# Calculated work function and density of states near the Fermi level for films that contain rhodium

PBEsol calculations in GPAW supply the work function and density of states near the Fermi level for the 11 films that contain rhodium of this table. Before these calculations, the structures had been relaxed with PBE.

| crystal | crystal structure | film | work function (eV) | DOS within 0.2 eV of the Fermi level (states/eV per atom) |
|---|---|---|---|---|
| Pt3Rh2(001) | – | 10 Å, Rh at the surface | 5.254 | 2.1 |
| Al2PtRh(110) | P4/mmm | 4.4 Å | 4.958 | 0.5 |
| Rh3SiGe2(100) | – | 9 Å, Si at the surface | 4.954 | 0.6 |
| AlRh(110) | – | 8 Å, Al at the surface | 4.907 | 0.4 |
| Rh3Ge2As(100) | – | 9 Å, As at the surface | 4.843 | 0.6 |
| RhRu2(10-11) | CdI2 type | 11.0 Å | 4.736 | 1.3 |
| RhGe(100) | – | 9 Å, Ge at the surface | 4.734 | 0.7 |
| Co2Rh(010) | Immm | 3.6 Å | 4.631 | 1.5 |
| Rh3Ge2Sb(100) | – | 9 Å, Sb at the surface | 4.506 | 0.7 |
| RhPb2(101) | I4/mcm | 6.7 Å | 4.045 | 0.6 |
| ZrAlRh2(110) | – | 8 Å, Zr at the surface | 4.028 | 0.6 |

Of the crystals listed, Pt3Rh2(001) has the highest density of states near the Fermi level, at 2.1 states/eV per atom, and AlRh(110) the lowest, at 0.4 states/eV per atom. Sorting the table by work function leaves the density of states near the Fermi level without a clear pattern. Crystals that contain aluminium, 3 in number, average 0.5 states/eV per atom in density of states near the Fermi level. The remaining ones average 1.0 states/eV per atom.